Minimum optical phonon frequency, Poisson's ratio and Young's modulus of crystals of space group C2/m

Tabulated are calculated minimum optical phonon frequency, Poisson's ratio and Young's modulus (rigid-ion Morse, LAMMPS 22 Jul 2025) for 8 crystals of space group C2/m.

| crystal | min. optical phonon at Γ (cm⁻¹) | Poisson's ratio | Young's modulus (GPa) |
|---|---|---|---|
| Si3GeO8 | 188.7 | 0.29 | 378.46 |
| Mg4NiO5 | 174.8 | 0.25 | 259.25 |
| Mg4ZnO5 | 162.2 | 0.25 | 257.76 |
| Mg6ZnO7 | 142.6 | 0.25 | 256.16 |
| Al4GeO8 | 175.7 | 0.29 | 252.10 |
| Mg4ZrTiO8 | 154.6 | 0.31 | 166.19 |
| Mg4ZrSiO8 | 67.8 | 0.31 | 163.89 |
| Ba2Sn3O8 | 81.8 | 0.33 | 90.43 |

The minimum optical phonon frequency ranges from 67.8 cm⁻¹ for Mg4ZrSiO8 to 188.7 cm⁻¹ for Si3GeO8. A higher Young's modulus tends to go with a higher minimum optical phonon frequency. One departure: Mg4ZnO5 exceeds Al4GeO8 in Young's modulus (257.76 GPa against 252.10 GPa), while its minimum optical phonon frequency of 162.2 cm⁻¹ is lower than the 175.7 cm⁻¹ of Al4GeO8. For Mg4ZrTiO8 and Mg4ZrSiO8, the Young's moduli are close (166.19 GPa, 163.89 GPa), the minimum optical phonon frequencies distinctly apart (154.6 cm⁻¹, 67.8 cm⁻¹).